Crystals of four elements and their calculated band gaps

The table lists the band gaps of 10 crystals of four elements, calculated with rSCAN in VASP 6.6.1. All calculations start from geometries previously relaxed with r2SCAN+rVV10. The mean atomic mass column follows from the formulas and is not an outcome of the calculations.

| crystal | mean atomic mass (u) | band gap (eV) |
|---|---|---|
| Al3B3As2N4 (P3m1) | 27 | 0.000 |
| MgTiGe2O5 (P3m1) | 33 | 0.401 |
| MgZrGe2O5 (P3m1) | 38 | 1.269 |
| HfPt2SnS8 (P2/m) | 79 | 1.076 |
| Ge4Te2SeS (Pm) | 82 | 0.359 |
| HfMoTeSe3 (P3m1) | 106 | 0.000 |
| HfPt2SnSe8 (P2/m) | 110 | 0.486 |
| Ge2SnSb2Te6 (R3m) | 116 | 0.000 |
| W2Mo2Te5Se3 (P3m1) | 120 | 0.677 |
| HfPt2SnTe8 (P2/m) | 142 | 0.000 |

The band gap decreases monotonically along the series HfPt2SnS8 1.076 eV, HfPt2SnSe8 0.486 eV, HfPt2SnTe8 0.000 eV, in which only one element changes down its group. Comparing mean atomic mass with band gap across the table reveals no clear trend. Averaged over the 5 crystals that contain tellurium, the band gap is 0.207 eV. For the remaining crystals the mean is 0.646 eV.